Listing of minimum direct gap and ionisation energy for films that contain aluminium

Runs with LDA in SIESTA 5.4.2 give the minimum direct gap and ionisation energy of 11 films that contain aluminium shown below. All structures were relaxed with PBEsol before these calculations.

| crystal | crystal structure | film | minimum direct gap (eV) | ionisation energy (eV) |
|---|---|---|---|---|
| AlGaO3(11-20) | R3c | 9.8 Å | 2.2 | 7.359 |
| Al2Ga2GeO8(001) | C2/m | 22.9 Å | 1.4 | 7.017 |
| AlN(10-10) | wurtzite | 13.5 Å | 2.9 | 5.914 |
| AlGaInN3(010) | Cm | 14.7 Å | 1.4 | 5.510 |
| Al3In2SbAs4(11-20) | R3m | 4.2 Å | 1.8 | 5.452 |
| AlGa2In2P5(11-20) | R3m | 6.0 Å | 0.6 | 5.436 |
| Li4TaAlO6(010) | Amm2 | 15.5 Å | 3.3 | 5.422 |
| InAlN2(11-20) | R3m | 8.3 Å | 0.9 | 5.360 |
| AlGa2As3(010) | Imm2 | 18.1 Å | 1.2 | 5.169 |
| AlGaAsN(11-20) | P3m1 | 8.8 Å | 0.5 | 4.713 |
| CaAlAs(11-20) | P3m1 | 7.9 Å | 0.6 | 3.248 |

A higher ionisation energy mostly goes with a larger minimum direct gap. Not every pair follows the rule. The ionisation energy of Al2Ga2GeO8(001) is higher than that of Li4TaAlO6(010), 7.017 eV against 5.422 eV, yet its minimum direct gap, 1.4 eV, is smaller than that of Li4TaAlO6(010), 3.3 eV. AlGa2In2P5(11-20) and AlGa2As3(010) likewise go against the tendency. The ionisation energy of AlGa2In2P5(11-20) is higher (5.436 eV against 5.169 eV), while its minimum direct gap is smaller (0.6 eV against 1.2 eV for AlGa2As3(010)). Of all entries, AlGaO3(11-20) has the highest ionisation energy, 7.359 eV, and CaAlAs(11-20) the lowest, 3.248 eV.